We calculate the maximum zone-centre phonon frequency without LO shift, formation energy, lattice parameter a and minimum optical phonon frequency of 19 crystals of space group P3m1 that contain tellurium with rVV10, using the unnamed plane-wave code, and collect the results in the table below.

```
crystal      max. phonon at Γ, no LO shift (cm⁻¹)  formation energy (eV/atom)   a (Å)  min. optical phonon at Γ (cm⁻¹)
Pt2TeSeS2                                   264.6                      0.0415  3.6484                          −202.72
Sn4TeS7                                     317.4                     −0.2027  3.7205                          −140.70
Ga3GeBiTe7                                  161.3                     −0.1407  4.2233                           −63.95
In3GeBiTe7                                  141.8                     −0.2017  4.3871                           −57.53
Ge2BiSbTe5                                  155.9                     −0.1345  4.3607                           −57.12
GaGe2SbTe5                                  159.9                     −0.1140  4.2718                           −52.23
ScInGe2Te5                                  216.8                     −0.4198  4.2785                           −41.00
In2GeSb2Te7                                 156.0                     −0.1639  4.3743                           −32.66
Zr2Te3Se                                    219.2                     −0.8370  3.9124                            10.46
Zr4Te3Se3S2                                 294.1                     −1.0858  3.7894                            10.47
ScGe2SbTe5                                  219.0                     −0.4023  4.2848                            11.28
WMoTe2Se2                                   317.2                     −0.2725  3.4731                            14.30
Ga4TeSe3                                    279.8                     −0.4807  3.9306                            17.30
Bi5PTe3Se3                                  236.2                     −0.2311  4.3188                            17.47
Sc2GeSb2Te7                                 227.8                     −0.5526  4.2738                            18.44
Ga3InTe4                                    259.3                     −0.3102  4.2325                            18.75
Mo2Te3Se                                    295.5                     −0.2646  3.5369                            22.95
HfTeS                                       269.0                     −1.2024  3.8203                            83.50
WTeS                                        336.6                     −0.1772  3.4192                           105.79
```

Of all entries, In3GeBiTe7 shows the largest lattice parameter a (4.3871 Å) and WTeS the smallest (3.4192 Å). You can see a tendency for the lattice parameter a to be smaller where the maximum zone-centre phonon frequency without LO shift is higher. Compare Bi5PTe3Se3 and Ga3GeBiTe7: the maximum zone-centre phonon frequency without LO shift is 236.2 cm⁻¹ for Bi5PTe3Se3 and 161.3 cm⁻¹ for Ga3GeBiTe7, while the lattice parameter a is 4.3188 Å and 4.2233 Å. So Bi5PTe3Se3 has the higher maximum zone-centre phonon frequency without LO shift but a larger lattice parameter a. The mean lattice parameter a is 4.3068 Å for the 8 crystals that contain germanium and 3.8002 Å for the rest.

A minus sign in front of a frequency marks it as imaginary. Imaginary frequencies show that this form of the structure is not stable.